## Calculated values of volume per atom and band gap for crystals that contain boron

The table lists 12 crystals that contain boron together with their volume per atom and band gap, calculated with AM05 in Quantum ESPRESSO. The mean atomic mass given in the table is not a result of the calculations but follows directly from the chemical formula. The band gaps obtained with AM05 are, as a rule, underestimated relative to measurement.

| crystal | structure | mean atomic mass (u) | volume per atom (Å³) | band gap (eV) |
|---|---|---|---|---|
| BP | wurtzite | 20.89 | 11.5 | 0.83 |
| Sc3InB | Pm-3m | 52.10 | 20.0 | 0.00 |
| GaB2P3 | Imm2 | 30.71 | 14.0 | 0.36 |
| InBPN | P3m1 | 42.65 | 13.6 | 0.00 |
| BN | wurtzite | 12.41 | 5.9 | 5.02 |
| Zr2RuB | P6_3/mmc | 73.58 | 15.9 | 0.00 |
| GaInBP3 | P3m1 | 48.05 | 18.9 | 0.19 |
| CaB6 | Pm-3m | 14.99 | 10.0 | 0.00 |
| BN | zinc blende | 12.41 | 5.8 | 4.32 |
| AlBP2 | P-4m2 | 24.93 | 15.8 | 0.52 |
| MoB2 | P6/mmm | 39.19 | 8.6 | 0.00 |
| InBSbN | P3m1 | 65.35 | 17.0 | 0.00 |

Crystals with a larger volume per atom tend to have a higher mean atomic mass as well. An exception is BP compared with MoB2. Although BP has the larger volume per atom, 11.5 Å³ against 8.6 Å³, its mean atomic mass of 20.89 u is lower than the 39.19 u of MoB2. Likewise, Sc3InB has a larger volume per atom than Zr2RuB, at 20.0 Å³ compared with 15.9 Å³, but the mean atomic mass of Sc3InB (52.10 u) is lower than that of Zr2RuB (73.58 u). Although the volume per atom of Zr2RuB (15.9 Å³) is close to that of AlBP2 (15.8 Å³), their mean atomic mass differs markedly: 73.58 u against 24.93 u. The volume per atom ranges from 5.8 Å³ for BN (zinc blende) to 20.0 Å³ for Sc3InB.